Crystals of space group R-3m compared by volume per atom, formation energy and elastic constant C12

This table summarises the volume per atom, formation energy and elastic constant C12 of 11 crystals of space group R-3m. The values are not measured but were calculated with PBEsol in SIESTA.

\begin{tabular}{lrrr}
\hline
crystal & volume per atom (Å³) & formation energy (eV/atom) & C12 (GPa) \\
\hline
Ba2PI & 38.87 & -1.68 & 17.7 \\
Ca2PI & 28.68 & -1.61 & 21.7 \\
Ca2PBr & 26.25 & -1.73 & 22.3 \\
Ca2PCl & 24.68 & -1.80 & 24.0 \\
RbKSn2O3 & 22.18 & -1.49 & 23.1 \\
CsCrS2 & 21.89 & -1.11 & 31.3 \\
GaCuS2 & 19.30 & -0.38 & 35.1 \\
CuBiO2 & 17.41 & -0.82 & 71.3 \\
Li6ZnCd & 16.09 & -0.12 & 22.8 \\
Y3Sc2N5 & 13.10 & -2.18 & 94.1 \\
Sc2In3N5 & 12.18 & -0.95 & 109.4 \\
\hline
\end{tabular}

As a rule, though with some exceptions, the crystals with a higher elastic constant C12 are those with a smaller volume per atom. One departure concerns CsCrS2 and Li6ZnCd. With an elastic constant C12 of 31.3 GPa, CsCrS2 exceeds Li6ZnCd (22.8 GPa), while its volume per atom, at 21.89 Å³, is larger than that of Li6ZnCd, at 16.09 Å³.